## Calculated density of states near the Fermi level, Fermi velocity and density for crystals that contain silicon

Below are 9 crystals that contain silicon. For each, the density of states near the Fermi level, Fermi velocity and density are given. The values come from LDA calculations in Quantum ESPRESSO 7.5.

```
crystal                DOS within 0.2 eV of the Fermi level (states/eV per atom)  mean Fermi velocity (×10⁵ m/s)  density (g/cm³)
Si3C (R3m)                                                                 0.227                           8.259             2.88
TiSi (rock salt)                                                           0.298                           3.591             4.06
NbSi2 (I4/mmm)                                                             0.314                           6.781             5.79
ZrMoSi2 (R-3m)                                                             0.636                           3.382             6.08
TiTaSi2 (P4/mmm)                                                           0.592                           4.029             7.43
ZrTaSi2 (P4/mmm)                                                           0.536                           4.411             7.89
TaVSi2 (Pmmm)                                                              0.586                           5.332             8.72
TaNbSi (P3m1)                                                              0.482                           5.586             9.94
NbPtSi (half-Heusler)                                                      1.296                           2.341            10.15
```

In most cases a higher density goes with a higher density of states near the Fermi level. This is a tendency, not a law. An exception: TaNbSi has a higher density than ZrMoSi2 (9.94 g/cm³ against 6.08 g/cm³). Its density of states near the Fermi level is lower all the same (0.482 states/eV per atom against 0.636 states/eV per atom). Crystals that contain tantalum: 4 entries, mean density 8.49 g/cm³. All others: mean density 5.79 g/cm³.